This table holds calculated values, not measured ones: the mean nearest-neighbour distance and density of 19 crystals of space group P3m1, obtained with PBEsol in VASP 6.6.1. The mean atomic mass is not a result of the calculations. It follows from the formula.

| crystal | mean nearest-neighbour distance (Å) | mean atomic mass (u) | density (g/cm³) |
|---|---|---|---|
| LiAgBrCl | 2.4392 | 57.54 | 3.858 |
| Al2In2AsP3 | 2.4497 | 56.43 | 3.992 |
| CdSiCO | 1.9247 | 42.13 | 5.044 |
| Mg8Hg4Te7Se4S | 2.6487 | 93.25 | 5.056 |
| Mg4Hg2Te3Se3 | 2.6526 | 93.18 | 5.113 |
| ScGaIn2Sb4 | 2.7632 | 103.92 | 5.186 |
| BeGeSb2 | 2.4918 | 81.29 | 5.399 |
| Mg2HgPbSe4 | 2.6332 | 96.54 | 5.416 |
| Mg3Cd5O8 | 2.0673 | 47.68 | 5.417 |
| Sc3GaIn4N8 | 2.0828 | 48.50 | 5.564 |
| BaGaGeH | 2.1381 | 70.17 | 5.704 |
| Ce2AsN | 2.4413 | 92.29 | 6.129 |
| ScCdCuO3 | 2.1610 | 44.82 | 6.440 |
| YSc2In3N6 | 2.2950 | 50.61 | 6.784 |
| WSi2C3 | 1.9182 | 46.01 | 6.875 |
| Zr3Mn8Si | 2.4742 | 61.77 | 7.855 |
| Al3CuIrMo3 | 2.5646 | 78.07 | 8.398 |
| PtTeO | 2.4038 | 112.89 | 11.684 |
| InAg2Au2 | 2.8757 | 144.90 | 13.471 |

The largest mean nearest-neighbour distance in the table belongs to InAg2Au2, at 2.8757 Å, and the smallest to WSi2C3, at 1.9182 Å. A larger mean nearest-neighbour distance usually goes with a higher mean atomic mass here. The tendency does not hold for Al3CuIrMo3 and PtTeO. The mean nearest-neighbour distance of Al3CuIrMo3 is 2.5646 Å and that of PtTeO is 2.4038 Å, but the mean atomic mass of Al3CuIrMo3, 78.07 u, is lower than the 112.89 u of PtTeO. I find almost the same mean nearest-neighbour distance for LiAgBrCl and PtTeO, 2.4392 Å against 2.4038 Å, while the mean atomic mass differs clearly: 57.54 u against 112.89 u.